We calculated the formation energy, density and volume per atom of 9 crystals that contain germanium. The method was PBEsol. The program was VASP. The results are collected in the table below.

| crystal | structure | formation energy (eV/atom) | density (g/cm³) | volume per atom (Å³) |
|---|---|---|---|---|
| Fe4Co2SiGe | Pmn2_1 | -0.3145 | 8.4 | 10.88 |
| ZrHf2GeO8 | Cmmm | -3.0846 | 7.7 | 11.69 |
| YCu2Ge2 | I4/mmm | -0.5626 | 7.3 | 16.34 |
| Zr2Ta2Si3Ge | Pm | -0.4376 | 8.7 | 16.78 |
| HfSiGeC | P3m1 | -0.1065 | 6.8 | 17.67 |
| Si5Ge | P-6m2 | 0.0169 | 2.9 | 20.43 |
| Cd2Ag4GeSnS8 | Pm | -0.3465 | 5.0 | 23.00 |
| CaCu2GeSe4 | I-42m | -0.6025 | 4.9 | 23.50 |
| Cd2GePbAs4 | I-4 | 0.0147 | 6.1 | 27.25 |

Now compare the density with the volume per atom. Crystals with a higher density mostly have a smaller volume per atom. This is a tendency, not a strict rule. Take Cd2GePbAs4 and Si5Ge as a counterexample. Their density values are 6.1 g/cm³ and 2.9 g/cm³. Their volume per atom values are 27.25 Å³ and 20.43 Å³. So Cd2GePbAs4 has the higher density, but its volume per atom is larger. Density depends on two things. One is the mean atomic mass. The other is the volume per atom. For Cd2GePbAs4, the volume per atom is larger than for Si5Ge. But the mean atomic mass is also larger, 100.54 u against 35.51 u. That larger mass is why Cd2GePbAs4 is the denser crystal. Which crystal has the largest volume per atom? The answer is Cd2GePbAs4, with 27.25 Å³. The smallest volume per atom is found for Fe4Co2SiGe, with 10.88 Å³.